For 13 films that contain silicon, I calculated the minimum direct gap and mean nearest-neighbour distance with PBEsol as implemented in VASP. The results are collected in the following table.

```
crystal         crystal structure                              film  minimum direct gap (eV)  mean nearest-neighbour distance (Å)
CeFeSi(100)                P4/nmm                             4.0 Å                    0.191                                2.175
TiPdSi2(010)               Pmc2_1                             4.8 Å                    0.205                                2.412
HfSi2C3(110)               Cmc2_1                            14.9 Å                    0.273                                1.901
Si2Sn3O10(001)                  –            8 Å, Si at the surface                    0.683                                1.813
AlSiP3(001)                  Pnma                             6.1 Å                    1.362                                2.267
HfSiC2(11-20)                P3m1                            10.1 Å                    1.384                                1.908
Si3Br(111)                      –  9 Å, H-capped, Br at the surface                    1.412                                2.290
Si4SbN3O2(110)                  –            9 Å, Sb at the surface                    1.709                                1.752
MgSiN2(110)                 I-42d                             9.8 Å                    2.819                                1.799
TiSiO4(100)                  Cmmm                             6.2 Å                    3.455                                1.754
SiO2(0001)                 P3_221                             5.4 Å                    3.616                                1.578
Si2N2O(110)                Cmc2_1                             9.4 Å                    3.836                                1.656
SiGeO4(100)                  P2_1                             4.4 Å                    4.319                                1.652
```

In this set, the mean nearest-neighbour distance is largest for TiPdSi2(010) and smallest for SiO2(0001). Looking at the mean nearest-neighbour distances and minimum direct gaps together, a larger mean nearest-neighbour distance is mostly accompanied by a smaller minimum direct gap. For Si3Br(111) and HfSi2C3(110), the trend is reversed: Si3Br(111) has the larger mean nearest-neighbour distance of the two (2.290 Å and 1.901 Å), but the minimum direct gap of Si3Br(111) (1.412 eV) is larger than that of HfSi2C3(110) (0.273 eV). The mean nearest-neighbour distance of Si4SbN3O2(110) (1.752 Å) is close to that of TiSiO4(100) (1.754 Å), whereas the minimum direct gap is 1.709 eV for Si4SbN3O2(110) and 3.455 eV for TiSiO4(100).